For 13 crystals that contain thallium, the elastic constant C12, maximum zone-centre phonon frequency without LO shift and mean nearest-neighbour distance given here were computed with PET-OMat-S, using UPET 0.3.1. Unlike the other columns, the mean atomic mass comes from the formula alone and not from the calculations.

```
crystal     structure  C12 (GPa)  max. phonon at Γ, no LO shift (cm⁻¹)  mean atomic mass (u)  mean nearest-neighbour distance (Å)
InTlCo2Cu2      P-6m2      277.0                                 208.7                    94                                2.549
TlMo3N          Pm-3m      130.9                                 503.3                   101                                2.271
ZrTlCuN2        P-4m2       93.3                                 493.7                    77                                2.292
TiTlCuN2        P-4m2       85.5                                 493.7                    69                                2.201
Mn3Zn2Tl       P4/mmm       57.4                                 210.3                    83                                2.689
Tl4C3            R-3m       55.8                                 406.4                   122                                2.348
InTlSbN          P3m1       50.3                                 471.9                   114                                2.430
TlFe3Se3       P6_3/m       23.6                                 285.5                    87                                2.603
Al2GaTlSb4      P-4m2       17.1                                 309.4                   102                                2.734
LuTlTe2          R-3m       16.2                                 131.4                   159                                3.164
TlFe3S3        P6_3/m       12.3                                 319.7                    67                                2.446
MnTl2CoCl6      P-3m1       10.9                                 260.0                    74                                2.631
TlGeI3            R3m        6.6                                 145.7                   132                                2.910
```

No crystal here exceeds InTlCo2Cu2 in elastic constant C12, and none falls below TlGeI3, whose value of 6.6 GPa compares with 277.0 GPa for InTlCo2Cu2. On the whole, the elastic constant C12 runs against the mean nearest-neighbour distance. Where the mean nearest-neighbour distance is larger, the elastic constant C12 is usually lower. Among the crystals that break the pattern are Mn3Zn2Tl and TlFe3S3, where a larger mean nearest-neighbour distance for Mn3Zn2Tl (2.689 Å against 2.446 Å) goes with a higher elastic constant C12 (57.4 GPa against 12.3 GPa). Taking only the 3 crystals that contain copper, the elastic constant C12 averages 151.9 GPa, whereas the others average 38.1 GPa.